### Exercise: bulk modulus, volume per atom and formation energy across crystals of space group P3m1

Using CP2K with PBE+D3, bulk modulus, volume per atom and formation energy were computed for 7 crystals of space group P3m1, and these values make up the table below.

```
crystal	bulk modulus (GPa)	volume per atom (Å³)	formation energy (eV/atom)
Zn2Cd2TeS3	57	24.549	-0.653
Cd2Hg2TeS3	50	28.071	-0.359
AlInAsP	65	24.518	-0.359
In3As2P	55	28.106	-0.243
In2SbP	47	30.925	-0.146
Hg3TeSeS	46	30.174	-0.122
Hg3Te2S	42	32.343	-0.101
```

If the rows are compared pairwise, the one with the larger volume per atom usually has the lower bulk modulus. In3As2P runs against this trend. Its volume per atom is larger than that of Cd2Hg2TeS3 (28.106 Å³ against 28.071 Å³), yet its bulk modulus is higher (55 GPa against 50 GPa).

As for making these crystals, the calculations leave the question open. Some of them exist only on paper.